Here 7 crystals of space group P-6m2 are listed with density and volume per atom. These values were calculated in Quantum ESPRESSO with PBE. The mean atomic mass is not a calculated result. It follows from the formula.

```
crystal	density (g/cm³)	volume per atom (Å³)	mean atomic mass (u)
W2MoN3	13.563	10.3	84
WMo7N8	9.941	10.1	60
NbMo2CN2	8.571	10.5	54
Hf2Pb2P3Cl3	7.007	23.0	97
ZnSiN2	4.875	10.3	30
Y2Se2S	4.057	30.1	74
Na6TeC	2.217	26.0	35
```

Where the volume per atom is larger, the density is usually lower. One exception is NbMo2CN2. Its volume per atom of 10.5 Å³ exceeds the 10.3 Å³ of ZnSiN2. Its density, 8.571 g/cm³, is nevertheless higher than the 4.875 g/cm³ of ZnSiN2. The atoms of NbMo2CN2 weigh 54 u on average. Those of ZnSiN2 weigh 30 u. This is why NbMo2CN2 is denser, even with more room per atom. Density is the mean atomic mass divided by the volume per atom. For WMo7N8 the volume per atom is 10.1 Å³, close to the 10.3 Å³ of ZnSiN2. The density of WMo7N8, 9.941 g/cm³, differs clearly from the 4.875 g/cm³ of ZnSiN2.